Defect formation energy and outward shift of the neighbours for point defects in crystals that contain indium

The following values are calculated, not measured: defect formation energy and outward shift of the neighbours for 11 point defects in crystals that contain indium, obtained with SevenNet-0+D3(BJ) in SevenNet 0.13.0.

\begin{tabular}{lrrrr}
\hline
crystal & crystal structure & defect & defect formation energy (eV) & mean outward shift of neighbours (Å) \\
\hline
AlIn3N4 & Pm & Al-on-In antisite (site 2 of 3), cell of 32 atoms & -2.972 & -0.22 \\
AlGaIn2AsP3 & Amm2 & P-on-As antisite, cell of 32 atoms & -0.124 & -0.07 \\
GaInS3 & R32 & In-on-Ga antisite, cell of 30 atoms & -0.096 & 0.11 \\
Al5InAs6 & P3m1 & In-on-Al antisite (site 4 of 5), cell of 48 atoms & 0.541 & 0.13 \\
InSbTe2Se & R3m & Te-on-In antisite, cell of 35 atoms & 0.745 & 0.12 \\
AlInHgTe4 & I-4 & Te-on-In antisite, cell of 35 atoms & 1.179 & 0.14 \\
Ga2In2SeS3 & P3m1 & In vacancy (next to 1 Ga and 3 S), cell of 31 atoms & 2.219 & -0.47 \\
Ga3InSe3S & P3m1 & Se vacancy (site 1 of 3), cell of 31 atoms & 2.380 & -0.12 \\
Ga3InSe2S2 & P3m1 & S vacancy (next to 3 Ga), cell of 31 atoms & 2.504 & -0.08 \\
Al2InAsP2 & P3m1 & P vacancy (next to 3 Al and 1 In), cell of 23 atoms & 2.959 & -0.29 \\
Sc7InN8 & Cmmm & N vacancy (site 4 of 4), cell of 31 atoms & 4.088 & 0.09 \\
\hline
\end{tabular}

The outward shift of the neighbours ranges from −0.47 Å for the In vacancy in Ga2In2SeS3 to 0.14 Å for the Te-on-In antisite in AlInHgTe4. In this set of crystals, the defect formation energy and the outward shift of the neighbours do not appear to be related in any clear way.

These are neutral defects. Their energies correspond to atoms being exchanged with the pure elements.